The table contains 7 crystals with the cubic perovskite structure together with their lattice parameter a, density of states near the Fermi level and band gap, which were calculated with RPBE in SIESTA. Unlike the other columns, the mean atomic mass did not come from the calculations, since it follows from the formula alone.

```
crystal  a (Å)  DOS within 0.2 eV of the Fermi level (states/eV per atom)  band gap (eV)  mean atomic mass (u)
AlGaO3   3.701                                                        0.5          0.000                 28.94
CaRuO3   3.959                                                        0.4          0.000                 37.83
AlInO3   3.743                                                        0.3          0.000                 37.96
BaNbO3   4.160                                                        0.3          0.000                 55.65
BaMoO3   4.093                                                        0.4          0.000                 56.26
BaIrO3   4.104                                                        0.9          0.000                 75.51
BaBiO3   4.482                                                        0.2          0.000                 78.86
```

When the crystals were compared, those with a larger lattice parameter a mostly also had a higher mean atomic mass. This did not hold for CaRuO3 and AlInO3. The lattice parameter a of CaRuO3 was larger, 3.959 Å against 3.743 Å, yet its mean atomic mass was lower, 37.83 u against 37.96 u. At the top end, the lattice parameter a of BaBiO3 was 4.482 Å. At the bottom end was AlGaO3, with a lattice parameter a of 3.701 Å. Averaged over the 4 crystals that contain barium, the lattice parameter a was 4.210 Å. For the other crystals it was 3.801 Å.